Results for crystals that contain phosphorus: longitudinal speed of sound and elastic constant C13

The table lists the longitudinal speed of sound and elastic constant C13 of 10 crystals that contain phosphorus, as calculated at the PBEsol level with the unnamed code.

| crystal | structure | longitudinal speed of sound (km/s) | C13 (GPa) |
|---|---|---|---|
| TiTaMoP3 | P3m1 | 6.64 | 159.8 |
| Ti3Mo3P4C2 | P-3m1 | 7.87 | 153.9 |
| Al6PN5 | P31m | 9.82 | 91.5 |
| Ga2CuPS2 | I-4m2 | 5.70 | 68.0 |
| AlB4As2P3 | R3m | 8.15 | 63.6 |
| AlGa2P3 | I-4m2 | 6.56 | 62.3 |
| Ca3Ag3AsP2 | P-62m | 5.01 | 50.6 |
| In3AsP2 | P-4m2 | 4.52 | 49.8 |
| Al2Ga3SbP4 | R3m | 5.75 | 39.5 |
| In3Bi2P | P3m1 | 3.09 | 27.1 |

Of all entries, Al6PN5 has the highest longitudinal speed of sound and In3Bi2P the lowest, with 9.82 km/s and 3.09 km/s respectively. Crystals with a higher longitudinal speed of sound tend to have a higher elastic constant C13 as well. Not every pair fits. For Al6PN5 the longitudinal speed of sound is 9.82 km/s and the elastic constant C13 is 91.5 GPa. For TiTaMoP3 they are 6.64 km/s and 159.8 GPa. The elastic constant C13 of Al6PN5 is lower, although its longitudinal speed of sound is higher. For the 4 entries that contain aluminium, the longitudinal speed of sound averages 7.57 km/s. The remaining entries average 5.47 km/s.